**Maximum atomic spin moment, volume per atom and density across crystals of space group P4/mmm that contain gold, computed values**

Each of the 13 crystals of space group P4/mmm that contain gold in the table was calculated with PBEsol in GPAW 26.7.0, and the columns give the maximum atomic spin moment, volume per atom and density that came out.

| crystal | max. spin moment of an atom (μB) | volume per atom (Å³) | density (g/cm³) |
|---|---|---|---|
| BaMnAu2 | 3.871 | 22.029 | 11.047 |
| LaMnAu2 | 3.786 | 20.194 | 12.083 |
| Mn2InAu | 3.410 | 16.248 | 10.773 |
| Mn2CoAu | 3.371 | 13.639 | 11.133 |
| Mn2AlAu | 3.272 | 14.639 | 9.467 |
| Mn2AuIr | 3.108 | 14.311 | 14.477 |
| MnZn2Au | 2.642 | 14.130 | 11.242 |
| GaFe2Au | 2.386 | 13.585 | 11.563 |
| CoAu | 1.737 | 14.068 | 15.103 |
| Li2TiAu | 0.905 | 15.414 | 6.968 |
| TiAg2Au | 0.602 | 16.799 | 11.382 |
| TiCu2Au | 0.276 | 14.146 | 10.915 |
| TiZnAu6 | 0.000 | 16.765 | 16.033 |

In the maximum atomic spin moment column the two ends are BaMnAu2 and TiZnAu6: BaMnAu2 has the largest maximum atomic spin moment with 3.871 μB, and TiZnAu6 the smallest maximum atomic spin moment with 0.000 μB. Knowing the density of a crystal in this table tells you little about its maximum atomic spin moment. For the 4 crystals that contain titanium, the maximum atomic spin moment averages 0.446 μB, compared with 3.065 μB for all the others.